We calculated the densities of states near the Fermi level of 13 crystals of space group I4/mcm with SCAN, using VASP, and collect the results in the table below. The structures entering the calculations were taken from an earlier relaxation with PBEsol. The column for the mean atomic mass contains values derived from the chemical formulae, not from the calculations.

| crystal | DOS within 0.2 eV of the Fermi level (states/eV per atom) | mean atomic mass (u) |
|---|---|---|
| Co2Cu | 0.763 | 60.47 |
| InAu2 | 0.274 | 169.59 |
| Co2Pd | 1.161 | 74.76 |
| Ga2Ge | 0.364 | 70.69 |
| Co2Ni | 0.971 | 58.85 |
| CoSn2 | 0.445 | 98.78 |
| Al2Ge | 0.377 | 42.20 |
| Hf2Ge | 0.369 | 143.20 |
| ZnSnTe2 | 0.418 | 109.82 |
| Mg2Ge | 0.372 | 40.41 |
| CoMo2 | 0.947 | 83.61 |
| ZnPbTe2 | 0.465 | 131.94 |
| Ta2Co | 0.837 | 140.28 |

The density of states near the Fermi level does not follow the mean atomic mass in any clear way across the table. Of all entries, the density of states near the Fermi level is highest for Co2Pd, at 1.161 states/eV per atom, and lowest for InAu2, at 0.274 states/eV per atom. Separating the 6 crystals that contain cobalt from the rest gives mean values of the density of states near the Fermi level of 0.854 states/eV per atom and 0.377 states/eV per atom, respectively.